**Maximum lasting d-shell moment and quasiparticle mass enhancement in crystals of three elements**

For 19 crystals of three elements, maximum lasting d-shell moment and quasiparticle mass enhancement were calculated with PBEsol+DMFT, using w2dynamics 1.1.5 on the bands of Quantum ESPRESSO 7.5. The table gives the results. The crystal structures were relaxed beforehand with r2SCAN. The calculations assume a paramagnet at 600 K. Unlike the other columns, the mean atomic mass needs no calculation. The formula fixes it.

```
crystal    structure  mean atomic mass (u)  max. lasting moment of a d shell (μB)  mass enhancement
InAu2Pd        I-4m2                 153.8                                  0.012             1.010
InAu2Pd       P4/mmm                 153.8                                  0.013             1.010
In3NiPd         P3m1                 101.9                                  0.032             1.134
NiPtSi2       Pmn2_1                  77.5                                  0.039             1.082
Al4CuRu         C2/m                  45.4                                  0.040             1.067
Al4Ni3Ag        Cmmm                  49.0                                  0.041             1.117
TaNbN2          Pmm2                  75.5                                  0.052             1.040
Ni3Cu3Sn2         Pm                  75.5                                  0.067             1.268
Ni3CuSn2      P6/mmm                  79.5                                  0.077             1.327
Ti2TaSi6        C222                  49.5                                  0.085             1.069
YAl2Ni        P4/mmm                  50.4                                  0.113             1.183
Al3NiRh2       P-3m1                  57.6                                  0.118             1.174
Ti6NO2         P-31m                  37.0                                  0.129             1.218
NiWS4           P2/c                  61.8                                  0.144             1.141
VNi4Mo          Pmmn                  63.6                                  0.172             1.365
RuWO4           Cmmm                  58.2                                  0.291             1.348
V6AlSn          Pm-3                  56.4                                  0.443             1.427
TiAlAg2       P4/mmm                  72.6                                  0.629             1.555
YFeCo           Imma                  67.9                                  1.734             3.134
```

As a rule, where the maximum lasting d-shell moment is larger, the quasiparticle mass enhancement is larger too. The tendency does not always hold. For NiWS4, the maximum lasting d-shell moment is larger than for Ni3CuSn2 (0.144 μB against 0.077 μB), and still its quasiparticle mass enhancement is smaller (1.141 against 1.327).